Tabulated gap between filled and empty levels and maximum atomic spin moment for point defects in crystals that contain sulfur

For 13 point defects in crystals that contain sulfur, the gap between filled and empty levels and maximum atomic spin moment were calculated with r2SCAN+rVV10 in the unnamed plane-wave code, and the results are collected in the following table. Relaxation of the crystal structures had been carried out with r2SCAN before the present calculations were made.

| crystal | crystal structure | defect | gap between filled and empty levels (eV) | max. spin moment of an atom (μB) |
|---|---|---|---|---|
| SiS2 | – | 6.25% Ga, sheet | 0.00 | 0.07 |
| InAg2BiS4 | Pmn2_1 | Sn-doped, cell of 32 atoms | 0.00 | 0.12 |
| KAuS | Cmcm | Bi-doped, cell of 24 atoms | 0.57 | 0.20 |
| Na2SO4 | Fddd | N-doped, cell of 28 atoms | 1.51 | 0.46 |
| FeS2 | Pnnm | Fe vacancy, cell of 47 atoms | 0.22 | 0.62 |
| CrAl3Cd2S8 | R-3m | S vacancy (next to 3 Al and 1 Cd), cell of 27 atoms | 0.84 | 2.79 |
| NaCrS2 | R-3m | Br-doped, cell of 28 atoms | 0.00 | 2.99 |
| Rb4Ni3Pd3S8 | C2 | Cr-doped, cell of 36 atoms | 0.71 | 3.22 |
| CoCu2SnS4 | I-42m | Cr-doped, cell of 32 atoms | 0.00 | 3.28 |
| Cu2ZnSnS4 | I-4 | Cr-doped, cell of 32 atoms | 0.00 | 3.51 |
| CuSbS2 | Pnma | Cr-doped, cell of 32 atoms | 0.29 | 3.73 |
| Rb2MnS2 | Ibam | Mn vacancy, cell of 29 atoms | 0.00 | 4.13 |
| MnS | I-4m2 | Zn-doped, cell of 32 atoms | 2.14 | 4.13 |

When the entries are compared, no systematic connection is found between the gap between filled and empty levels and the maximum atomic spin moment.